Table of maximum gap near the Fermi level, maximum atomic spin moment and change in volume per atom for point defects in crystals that contain oxygen

This data set lists the maximum gap near the Fermi level, maximum atomic spin moment and change in volume per atom of 7 point defects in crystals that contain oxygen. All values were calculated with TPSS in VASP.

| crystal | crystal structure | defect | max. gap near the Fermi level (eV) | max. spin moment of an atom (μB) | change in volume (%) |
|---|---|---|---|---|---|
| HfO2 | I4_1/amd | Sc-doped, cell of 30 atoms | 4.49 | 0.079 | 0.200 |
| Al2SiO5 | Pnnm | Sn-doped, cell of 32 atoms | 2.90 | 0.346 | 7.326 |
| LuScTi2O7 | C2 | 25% V | 2.40 | 0.872 | −0.678 |
| Si2GeSnO8 | Immm | Ta-doped, cell of 48 atoms | 2.32 | 0.585 | 0.260 |
| Hf2TiVO8 | Pm | In-doped, cell of 24 atoms | 2.11 | 0.803 | −0.552 |
| Ta2O5 | Cmmm | 25% Mo | 1.24 | 0.746 | −0.630 |
| SrCu2O2 | I4_1/amd | 25% N | 1.16 | 0.271 | 0.857 |

At 0.872 μB, the maximum atomic spin moment of LuScTi2O7 with 25% V is the largest in the table, whereas that of Sc-doped HfO2, at 0.079 μB, is the smallest. As a rule, though not without exception, a larger change in volume per atom is accompanied by a smaller maximum atomic spin moment in this set. Sn-doped Al2SiO5 and Sc-doped HfO2 go against this tendency. The change in volume per atom of Sn-doped Al2SiO5 is larger (7.326 % compared with 0.200 %), but its maximum atomic spin moment, at 0.346 μB, is larger than the 0.079 μB of Sc-doped HfO2.